**Crystals of three elements and their volume per atom and minimum optical phonon frequency**

This table lists volume per atom and minimum optical phonon frequency for 17 crystals of three elements, all calculated with PET-MAD-S 1.6 in UPET.

| crystal | volume per atom (Å³) | min. optical phonon at Γ (cm⁻¹) |
|---|---|---|
| HfTi4N5 (Immm) | 10.0 | 131.70 |
| TaNb2C3 (I4/mmm) | 11.3 | -67.22 |
| WTeO6 (P4/mbm) | 13.0 | -197.16 |
| AlCuRu (half-Heusler) | 14.8 | 206.57 |
| Be2CdGe2 (P4/nmm) | 15.5 | -56.30 |
| LiNbS3 (R3c) | 19.4 | 90.57 |
| TiPdSn (half-Heusler) | 19.6 | 190.49 |
| YH2F (P4/mmm) | 19.6 | -29.46 |
| MgHgS2 (P4/mmm) | 19.7 | 76.64 |
| SrZn2P2 (P-3m1) | 20.5 | 91.97 |
| Ga5As4P (Imm2) | 22.3 | 65.87 |
| Mg5TeS4 (I-4m2) | 24.6 | 60.26 |
| Hg4SeS3 (P3m1) | 27.0 | 18.77 |
| Y4Te2Se (R-3m) | 29.2 | 61.67 |
| MoTeSe6 (Pmm2) | 33.6 | -101.10 |
| BaICl (half-Heusler) | 40.9 | 88.42 |
| Cs2IBr (P4/mmm) | 44.6 | 39.59 |

Sorting by volume per atom doesn't put minimum optical phonon frequency in any recognisable order here. The 4 crystals that contain tellurium have a mean minimum optical phonon frequency of -44.08 cm⁻¹, the rest 65.20 cm⁻¹. Keep in mind what a negative entry means here. It is an imaginary phonon frequency, and it signals that the crystal is not stable in the form we computed.